Outward shift of the neighbours and maximum shift of a host atom of point defects in crystals that contain carbon

Entries: 16 point defects in crystals that contain carbon. For each, outward shift of the neighbours and maximum shift of a host atom as calculated with PET-OMat-S+D3(BJ) (UPET 0.3.1).

```
crystal,crystal structure,defect,mean outward shift of neighbours (Å),max. shift of a host atom (Å)
Al2CS,R3m,"S vacancy, −2% biaxial strain in the (0001) plane, cell of 27 atoms",-0.233,0.287
Si3PbC4,Pmm2,"Pb vacancy, cell of 31 atoms",-0.233,0.815
SiC,zinc blende,"C-on-Si antisite, cell of 54 atoms",-0.202,0.202
Si7SnC8,Pm,"C-on-Si antisite (site 5 of 7), cell of 32 atoms",-0.185,0.217
Na2Sr2CS,P-6,"Na vacancy (6-fold site), cell of 35 atoms",-0.001,0.283
AgCNO,Cmcm,"O vacancy, cell of 31 atoms",0.002,1.306
Si6GeC5,P31m,"Si vacancy (site 1 of 3), cell of 35 atoms",0.030,1.847
LiC,Immm,"Li vacancy, −1.2% biaxial strain in the (001) plane, cell of 31 atoms",0.080,0.219
CaC2,I4/mmm,"Ca vacancy, cell of 47 atoms",0.130,0.321
Si4SnC5,R3m,"Sn-on-Si antisite (site 1 of 4), cell of 40 atoms",0.181,0.257
SnC,P6_3mc,"Sn vacancy (site 1 of 3), cell of 35 atoms",0.188,0.200
Na2MgC2O6,R-3,"Mg vacancy, cell of 43 atoms",0.207,0.227
Si4PbC5,I-4,"Si vacancy, cell of 29 atoms",0.211,0.250
Si3SnC4,P3m1,"Si-on-C antisite (site 3 of 4), −1.5% biaxial strain in the (0001) plane, cell of 32 atoms",0.234,0.271
SiSnC2,P3m1,"C vacancy (next to 3 Si and 1 Sn), cell of 31 atoms",0.251,0.445
Ga2CS,Cm,"S-on-C antisite, +3.6% biaxial strain in the (10-10) plane, cell of 32 atoms",0.388,0.442
```

In this set, outward shift of the neighbours does not follow maximum shift of a host atom in any clear way.